For 10 films that contain lanthanum, the ionisation energy, electron affinity and minimum direct gap were calculated with HSE06 using VASP 6.6.1, and the results are collected in the following table. The crystal structures were relaxed beforehand with a different method, PBEsol.

| crystal | crystal structure | film | ionisation energy (eV) | electron affinity (eV) | minimum direct gap (eV) |
|---|---|---|---|---|---|
| LaTaSi2O8(100) | I-4m2 | 3.4 Å | 7.7 | 4.463 | 3.275 |
| LaYSc2O6(010) | Cm | 5.2 Å | 5.2 | 1.339 | 4.014 |
| LaCl3(0001) | P6_3/m | 10.8 Å | 7.8 | 2.121 | 5.720 |
| KLaTiO4(100) | P4/nmm | 9.5 Å | 5.4 | 1.334 | 4.138 |
| LaTaO4(001) | P2_1/c | 7.6 Å | 6.7 | 1.132 | 5.603 |
| LaTeF(100) | P4/nmm | 6.4 Å | 4.5 | 2.906 | 1.604 |
| La2ScInO6(010) | P2_1/c | 5.7 Å | 5.8 | 1.589 | 4.253 |
| La2YCu3O6(110) | C2/m | 10.8 Å | 4.9 | 1.304 | 3.670 |
| La2O3(001) | P-3m1 | 18.1 Å | 6.4 | 1.062 | 5.546 |
| La2Zn2SbAsO2(100) | – | 8 Å, As at the surface | 3.2 | 1.747 | 1.463 |

As a rule, though not without exceptions, the crystals whose minimum direct gap is larger are also those whose ionisation energy is higher. The comparison of KLaTiO4(100) with LaTaSi2O8(100) runs against this pattern. Although KLaTiO4(100) has a larger minimum direct gap (4.138 eV versus 3.275 eV), its ionisation energy of 5.4 eV is lower than that of LaTaSi2O8(100) (7.7 eV). The ionisation energy ranges from 3.2 eV for La2Zn2SbAsO2(100) to 7.8 eV for LaCl3(0001).